Below, 8 point defects in crystals that contain oxygen are listed together with their change in volume per atom, maximum gap near the Fermi level and distance to the site's neighbours. All values were obtained from calculations with vdW-DF-C09 in SIESTA.

```
crystal   crystal structure                      defect  change in volume (%)  max. gap near the Fermi level (eV)  mean distance to neighbours (Å)
Pb3O4              P4_2/mbc  Ga-doped, cell of 28 atoms                  -4.3                                 1.0                             2.05
SnO2                   Pa-3  Ta-doped, cell of 24 atoms                   0.9                                 0.7                             2.02
WO3                  P6/mmm                     3.7% Si                   1.7                                 1.1                             1.67
TiGeN2O                  Cm                     8.33% C                   1.9                                 1.5                             2.06
KLaTi2O6             P4/mmm                     16.7% N                   2.2                                 1.1                             1.94
GeO2                 rutile                    6.25% Pb                   3.0                                 0.5                             2.12
MgZnO2               P4/mmm                      25% In                   8.3                                 0.8                             2.24
LaYTa2O8                 P2                    12.5% Cl                  15.9                                 3.8                             2.49
```

In most cases, the distance to the site's neighbours is larger where the change in volume per atom is larger. An exception is formed by WO3 with 3.7% Si and Ga-doped Pb3O4: WO3 with 3.7% Si has the larger change in volume per atom (1.7 % against -4.3 %), yet its distance to the site's neighbours is smaller (1.67 Å against 2.05 Å).